The data cover 19 crystals that contain tellurium. For each one the table gives the density, minimum optical phonon frequency and shear modulus. We calculated them with PBEsol, using the unnamed plane-wave code.

| crystal | structure | density (g/cm³) | min. optical phonon at Γ (cm⁻¹) | shear modulus (GPa) |
|---|---|---|---|---|
| Ga3Te4 | Fd-3m | 6.065 | 14.65 | 10.65 |
| Hg4Te3Se | P-4m2 | 7.943 | 16.50 | 13.85 |
| CdSn4Te5 | I4 | 6.737 | 16.91 | 24.13 |
| NaGa2AgTe4 | I-4 | 5.116 | 20.64 | 8.09 |
| PtSnTe4 | Imma | 7.520 | 24.96 | 13.23 |
| MgHgTe2 | I-42d | 5.879 | 25.54 | 12.53 |
| Li3BiTe3 | R3c | 5.323 | 26.28 | 9.83 |
| Zn3CdTe2Se2 | P3m1 | 5.650 | 27.28 | 20.42 |
| MgZnCd2Te4 | Amm2 | 5.300 | 29.00 | 15.07 |
| MgZn2Te2Se | Cm | 4.920 | 32.64 | 18.75 |
| Mg2Cd3Te3Se2 | Cm | 4.977 | 33.21 | 13.89 |
| In2GeTe | I-42d | 5.533 | 37.14 | 19.09 |
| Sc2Ge2Te4Se | Cm | 5.652 | 41.15 | 28.97 |
| Zn2CdTe2Se | Cm | 5.745 | 42.07 | 20.92 |
| Pt4GeTe5 | R-3m | 11.500 | 44.84 | 39.95 |
| TaNbTe8 | P422 | 7.492 | 50.20 | 21.10 |
| ThInTe | P4/nmm | 9.235 | 50.97 | 35.75 |
| Co2NiTe4 | spinel | 8.043 | 87.66 | 41.67 |
| SrMnTeO6 | P312 | 5.056 | 124.43 | 50.52 |

Sorting by minimum optical phonon frequency roughly sorts by shear modulus too. Crystals with a higher minimum optical phonon frequency mostly have a higher shear modulus. Mg2Cd3Te3Se2 is an exception. Its minimum optical phonon frequency is higher than that of CdSn4Te5 (33.21 cm⁻¹ against 16.91 cm⁻¹). Yet its shear modulus is lower: 13.89 GPa against 24.13 GPa. This also happens for Li3BiTe3 and Hg4Te3Se. Li3BiTe3 has a higher minimum optical phonon frequency than Hg4Te3Se (26.28 cm⁻¹ vs. 16.50 cm⁻¹). Its shear modulus is still lower than that of Hg4Te3Se (9.83 GPa vs. 13.85 GPa). SrMnTeO6 has the highest shear modulus in the table, 50.52 GPa. NaGa2AgTe4 has the lowest shear modulus, 8.09 GPa.